**Computed elastic constant C11, elastic constant C12 and volume per atom across crystals of three elements**

Calculations with PBEsol in Quantum ESPRESSO 7.5 gave the elastic constant C11, elastic constant C12 and volume per atom shown here. The set covers 7 crystals of three elements.

```
crystal         structure  C11 (GPa)  C12 (GPa)  volume per atom (Å³)
CaCrS4           I4_1/amd      64.48       8.83                23.668
AuIrTe2              R-3m     119.16      48.88                27.117
ScAuGe       half-Heusler     147.14      90.27                19.772
ZrHfS4              I-4m2     223.05      35.61                22.901
LaCuO3   cubic perovskite     341.98     121.56                11.164
RuWSi2            Heusler     383.60     190.75                13.118
TaW2C3              P-6m2     656.15     233.47                10.600
```

- In most cases, where the volume per atom is larger, the elastic constant C11 is lower.
- The trend fails for AuIrTe2 against CaCrS4. Volume per atom: 27.117 Å³ and 23.668 Å³. Elastic constant C11: 119.16 GPa and 64.48 GPa. The elastic constant C11 of AuIrTe2 is higher despite the larger volume per atom.
- The volume per atom spans from 10.600 Å³ for TaW2C3 to 27.117 Å³ for AuIrTe2.